The ionisation energy, band gap and electron affinity given below were computed for 17 films that contain zinc at the HSE06@PBE level, with GPAW 26.7.0 used for all runs. All structures were relaxed with r2SCAN before these calculations were carried out.

```
crystal           crystal structure    film  ionisation energy (eV)  band gap (eV)  electron affinity (eV)
MgZnO2(11-20)                  P3m1   4.9 Å                    7.08          3.943                   3.136
ZnS(001)                   P4_2/mnm   7.6 Å                    6.98          3.763                   3.222
MgZnSeS(11-20)                  R3m   8.0 Å                    6.72          3.538                   3.183
ZnSiN2(100)                  Pna2_1  10.5 Å                    6.49          3.447                   3.038
Zn2SnO4(010)                   Pbam   9.7 Å                    7.60          3.268                   4.330
Zn2BeSeS2(11-20)               P3m1   5.6 Å                    6.67          3.217                   3.455
ZnGa2S4(101)                  I-42m  14.0 Å                    7.08          3.085                   3.990
Zn2CdS3(110)                 Cmc2_1  17.5 Å                    6.76          3.053                   3.706
CdZnS2(11-20)                   R3m   7.9 Å                    6.78          2.988                   3.788
ZnO(110)                   P4_2/mnm  17.6 Å                    7.36          2.626                   4.735
Zn3Te2Se(11-20)                P3m1   8.5 Å                    5.87          2.562                   3.312
ZnPbS2(11-20)                   R3m   5.8 Å                    5.91          2.505                   3.402
ZnTe(110)               zinc blende  12.8 Å                    5.64          2.460                   3.183
ZnHgSeS(11-20)                 P3m1   8.1 Å                    6.50          2.281                   4.215
Zn5HgTe6(010)                    Cm   6.5 Å                    5.62          2.220                   3.401
ZnPbSeS(10-10)               P6_3mc  10.2 Å                    5.73          1.878                   3.852
ZnCdHgTe3(100)                 Imm2   6.7 Å                    5.49          1.831                   3.656
```

Of all entries, Zn2SnO4(010) has the highest ionisation energy, at 7.60 eV, while ZnCdHgTe3(100) has the lowest ionisation energy, at 5.49 eV. Ionisation energy and band gap follow each other loosely: the crystals with a higher ionisation energy are mostly those with a larger band gap. A counterexample is given by ZnO(110) and MgZnSeS(11-20). Although ZnO(110) has the higher ionisation energy (7.36 eV against 6.72 eV), a smaller band gap is obtained for it (2.626 eV against 3.538 eV).